## Computed effective electron mass, lattice thermal conductivity at 300 K and minimum optical phonon frequency of selected crystals that contain zinc

The table below lists the effective electron mass, lattice thermal conductivity at 300 K and minimum optical phonon frequency of 11 crystals that contain zinc, as calculated with r2SCAN in the unnamed plane-wave code.

\begin{tabular}{lrrrr}
\hline
crystal & structure & electron mass (mₑ) & lattice thermal conductivity at 300 K (W/(m K)) & min. optical phonon at Γ (cm⁻¹) \\
\hline
Mg3ZnSn2O8 & R-3m & 0.28 & 19.37 & 147.4 \\
MgZn4S5 & I-4m2 & 0.21 & 17.45 & 64.0 \\
Mg2ZnCdS4 & P3m1 & 0.22 & 9.63 & 40.8 \\
Zn6SeS5 & P3m1 & 0.19 & 18.56 & 39.6 \\
MgZn5Se2S4 & P3m1 & 0.19 & 13.05 & 33.6 \\
Zn2CdSe3 & P3m1 & 0.12 & 5.83 & 25.6 \\
ZnCd3Te4 & P3m1 & 0.10 & 4.02 & 24.6 \\
Zn2Cd3Te5 & R3m & 0.10 & 4.07 & 22.5 \\
Mg2ZnCd2Te5 & R3m & 0.14 & 4.78 & 21.7 \\
ZnCdTe2 & P3m1 & 0.10 & 4.05 & 20.4 \\
Zn3Hg3Se2S4 & P3m1 & 0.08 & 1.31 & 18.6 \\
\hline
\end{tabular}

In general, a larger effective electron mass goes together with a higher minimum optical phonon frequency in this set, although the relation is not strict. An exception is Mg2ZnCd2Te5 compared with ZnCd3Te4: its effective electron mass is larger, 0.14 mₑ against 0.10 mₑ, yet its minimum optical phonon frequency, 21.7 cm⁻¹, is lower than the 24.6 cm⁻¹ of ZnCd3Te4. A mean effective electron mass of 0.21 mₑ is found for the 5 entries that contain magnesium, compared with 0.12 mₑ for the rest of the table. At the upper end of the effective electron mass values stands Mg3ZnSn2O8, with 0.28 mₑ. At the lower end stands Zn3Hg3Se2S4, with 0.08 mₑ. It should be kept in mind that calculations of this type say nothing about whether all of these crystals can be made. Some exist only on paper.